# Results for point defects in crystals that contain germanium: change in volume per atom and distance to the site's neighbours

This section reports calculated change in volume per atom and distance to the site's neighbours for 8 point defects in crystals that contain germanium. All values were obtained with MACE-MPA-0 as implemented in MACE.

```
crystal     crystal structure                      defect  change in volume (%)  mean distance to neighbours (Å)
GeTe                      R3m  Ru-doped, cell of 32 atoms                  -3.2                           2.7944
SiGe                 wurtzite                    12.5% As                  -0.7                           2.4710
GePb              zinc blende   P-doped, cell of 32 atoms                  -0.5                           2.6924
Si9Ge                      Cm  In-doped, cell of 30 atoms                   2.4                           2.5546
MgGeP2                  I-42d  In-doped, cell of 40 atoms                   0.5                           2.5916
TaGe2                  P6_222                    16.7% Zn                  -0.8                           2.7861
Na2Al2SiGe               P4mm  Zr-doped, cell of 24 atoms                  -3.7                           3.2311
Si13Ge                    R3m                    2.56% Sb                   1.3                           2.5935
```

A larger change in volume per atom mostly goes together with a smaller distance to the site's neighbours in this table. One departure from the trend concerns Si13Ge with 2.56% Sb and SiGe with 12.5% As. With a change in volume per atom of 1.3 %, Si13Ge with 2.56% Sb lies above SiGe with 12.5% As at -0.7 %, but its distance to the site's neighbours, 2.5935 Å, is larger than that of SiGe with 12.5% As, 2.4710 Å. Of the crystals in the table, Zr-doped Na2Al2SiGe has the largest distance to the site's neighbours at 3.2311 Å, and SiGe with 12.5% As the smallest at 2.4710 Å.